Calculated volume per atom, degree of spin polarisation near the Fermi level and density of crystals that contain manganese

Shown below are 13 crystals that contain manganese with their volume per atom, degree of spin polarisation near the Fermi level and density. All values were calculated with r2SCAN using VASP.

| crystal | volume per atom (Å³) | degree of spin polarisation (%) | density (g/cm³) |
|---|---|---|---|
| MnNi2Si (Heusler) | 11.4 | 25.0 | 7.322 |
| MnCoPdPt (Pmmm) | 14.1 | 53.8 | 12.247 |
| MnAg2Sn (Heusler) | 18.5 | 22.9 | 8.747 |
| MnCo2Ge (Heusler) | 11.5 | 78.0 | 8.862 |
| MnCo2Si (Heusler) | 10.9 | 98.9 | 7.658 |
| MnPtAs (P4_2/mmc) | 18.2 | 4.8 | 9.861 |
| Mn4Al5Co (P4/mmm) | 13.0 | 35.2 | 5.292 |
| V2MnRuO6 (R3) | 10.1 | 100.0 | 5.793 |
| SrMnPb2 (I4/mmm) | 30.5 | 27.7 | 7.580 |
| Mn2CoPd (P4/mmm) | 13.4 | 26.3 | 8.518 |
| MnCu2SnTe4 (I-42m) | 29.4 | 1.2 | 5.732 |
| Ba2MnCu2Se2O2 (I4/mmm) | 18.8 | 27.1 | 6.361 |
| SrMnInO4 (I4mm) | 12.5 | 72.1 | 6.106 |

As a rule, a higher degree of spin polarisation near the Fermi level goes with a smaller volume per atom, though the pattern is not strict. One counterexample is MnCoPdPt, whose degree of spin polarisation near the Fermi level of 53.8 % is higher than that of MnNi2Si (25.0 %), although its volume per atom, 14.1 Å³, is larger than the 11.4 Å³ of MnNi2Si. Of the crystals in the table, V2MnRuO6 has the highest degree of spin polarisation near the Fermi level at 100.0 %, and MnCu2SnTe4 has the lowest, at 1.2 %. Whether every one of these crystals can actually be made is not something these calculations reveal. Some are known only on paper.